### Crystals that contain calcium: band gap and effective hole mass from calculation

For 11 crystals that contain calcium, the band gap and effective hole mass were calculated with r2SCAN+rVV10 in VASP, and the table gathers the results.

| crystal | structure | band gap (eV) | hole mass (mₑ) |
|---|---|---|---|
| Ca3SbN | Pm-3m | 0.69 | 0.21 |
| Ca3PN | Pm-3m | 1.08 | 0.29 |
| CaAg2S2 | P-3m1 | 1.24 | 0.48 |
| CaS | rock salt | 2.76 | 0.52 |
| Ca2SO | P4/mmm | 2.72 | 0.77 |
| Na2CaH2Cl2 | P4/mmm | 3.13 | 1.16 |
| CaH2O2 | P-3m1 | 4.88 | 1.27 |
| CaCdC2O6 | R-3 | 4.24 | 2.00 |
| CaLi2GeO4 | I-42m | 4.86 | 2.10 |
| CaCO3 | R-3c | 5.72 | 2.62 |
| CaC2 | P-1 | 1.65 | 2.68 |

Across the table, band gaps run from 0.69 eV for Ca3SbN to 5.72 eV for CaCO3. Where the effective hole mass is larger, the band gap is usually larger too. The rule does not hold for every pair. CaC2 has a larger effective hole mass than CaH2O2 (2.68 mₑ against 1.27 mₑ), yet a smaller band gap (1.65 eV against 4.88 eV). Averaged over the 5 crystals that contain oxygen, the band gap comes to 4.48 eV. For the others it is 1.76 eV.